Calculated density, volume per atom and formation energy across crystals of space group P-3m1 that contain tin

For 14 crystals of space group P-3m1 that contain tin, the density, volume per atom and formation energy listed here were calculated with PBEsol, using VASP 6.6.1. As for the mean atomic mass, it follows from the formula and involves no calculation.

```
crystal      mean atomic mass (u)  density (g/cm³)  volume per atom (Å³)  formation energy (eV/atom)
Hf3Fe6Sn2C                     93           11.669                13.281                       0.076
CoAgSn2                       101            8.786                19.100                      −0.048
CoNiSn2                        89            8.880                16.597                      −0.197
Mg2SnO4                        33            4.563                12.025                      −2.178
GeSn2Te3                      115            6.552                29.267                      −0.214
Cd2SnTeSe2                    105            6.913                25.183                      −0.398
Cu5Au3Sn8                     116            9.738                19.805                      −0.134
Ba2HfSnSe6                    105            6.314                27.501                      −1.281
Zr3Fe6Sn2C                     72            8.798                13.497                       0.096
ZnSn2O3                        58            7.156                13.566                      −0.976
BaSn2Sb2                      124            6.043                33.978                      −0.369
Ni2Au7Sn2Sb                   155           13.544                18.955                       0.024
Ti3Fe6Sn2C                     61            8.322                12.107                      −0.047
CuPd3Sn4                      107            9.216                19.317                      −0.446
```

Where the formation energy is higher, the density is usually higher too. Against this tendency, Ti3Fe6Sn2C has a higher formation energy than CuPd3Sn4 (−0.047 eV/atom against −0.446 eV/atom) but a lower density (8.322 g/cm³ against 9.216 g/cm³). Down the series Ti3Fe6Sn2C −0.047 eV/atom, Zr3Fe6Sn2C 0.096 eV/atom, Hf3Fe6Sn2C 0.076 eV/atom, the formation energy neither rises nor falls all the way.